Crystals that contain selenium: band gaps

The table contains 9 crystals that contain selenium together with their band gaps, which were calculated with PBE0 in PySCF. Before these calculations, all structures had been relaxed with PBEsol. The column with the mean atomic mass was added from the formulas and was not an output of the calculations.

```
crystal        structure  band gap (eV)  mean atomic mass (u)
Li2Se       antifluorite            4.9                    31
AlCuSe2            I-42d            2.7                    62
Al2CuAgSe4           I-4            2.6                    68
NbCu3Se4           P-43m            3.1                    75
Zn4TeSe3            Pmm2            2.4                    78
InCuSe2            I-42d            1.1                    84
SnPbSe2           P4/mmm            0.5                   121
NbAu3Se4           P-43m            1.9                   125
Hg4Te3Se           P-43m            0.0                   158
```

The largest band gap in the table was found for Li2Se, at 4.9 eV, while the smallest band gap was that of Hg4Te3Se, at 0.0 eV. I found that a larger band gap usually went together with a lower mean atomic mass. The trend was broken by NbCu3Se4 and AlCuSe2: although the band gap of NbCu3Se4 (3.1 eV) was larger than that of AlCuSe2 (2.7 eV), its mean atomic mass (75 u) was higher than that of AlCuSe2 (62 u).